Computed outward shift of the neighbours, gap between filled and empty levels and maximum shift of a host atom: tellurium vacancies

For 6 tellurium vacancies, the outward shift of the neighbours, gap between filled and empty levels and maximum shift of a host atom were calculated with LDA. The calculations were run in CP2K 2026.2, and the results are collected in the table.

```
crystal	crystal structure	defect	mean outward shift of neighbours (Å)	gap between filled and empty levels (eV)	max. shift of a host atom (Å)
As2Te3	C2/m	Te vacancy (site 2 of 3), cell of 29 atoms	0.20	0.000	0.827
Ge2TeS	Pm	Te vacancy, +0.8% biaxial strain in the (001) plane, cell of 31 atoms	-0.06	0.248	0.559
Ge2Sb2Te5	P-3m1	Te vacancy (next to 6 Ge), cell of 35 atoms	-0.06	0.000	0.152
Te	P3_221	Te vacancy, cell of 26 atoms	-0.14	0.000	0.176
Cd4Te2SeS	Pmm2	Te vacancy, cell of 31 atoms	-0.18	0.979	0.820
Al2TeSe	–	Te vacancy, sheet, cell of 35 atoms	-0.39	1.119	0.483
```

Crystals with a larger outward shift of the neighbours tend to have a smaller gap between filled and empty levels. The Te vacancy in Ge2TeS and the Te vacancy in Te go against this. Although the outward shift of the neighbours of the Te vacancy in Ge2TeS (-0.06 Å) is larger than that of the Te vacancy in Te (-0.14 Å), a larger gap between filled and empty levels is obtained for the Te vacancy in Ge2TeS: 0.248 eV against 0.000 eV.